**Sheets that contain sulfur, with electron affinity and mean nearest-neighbour distance**

Given below are electron affinity and mean nearest-neighbour distance of 8 sheets that contain sulfur, as calculated with PBEsol using VASP.

| crystal | electron affinity (eV) | mean nearest-neighbour distance (Å) |
|---|---|---|
| Hf2TiS6 | 5.6 | 2.46 |
| In2S3 | 4.2 | 2.47 |
| NbBiSe2S2 | 5.3 | 2.52 |
| Zr3SeS5 | 5.3 | 2.56 |
| HfSn3Se3S5 | 5.8 | 2.57 |
| Hf2TeSeS2 | 5.0 | 2.60 |
| HfSn3Se6S2 | 5.8 | 2.64 |
| Bi2Te2S | 4.6 | 3.00 |

In this table, the electron affinity does not follow the mean nearest-neighbour distance in any clear way. With almost equal mean nearest-neighbour distance, 2.46 Å for Hf2TiS6 and 2.47 Å for In2S3, the two still differ clearly in electron affinity (5.6 eV and 4.2 eV).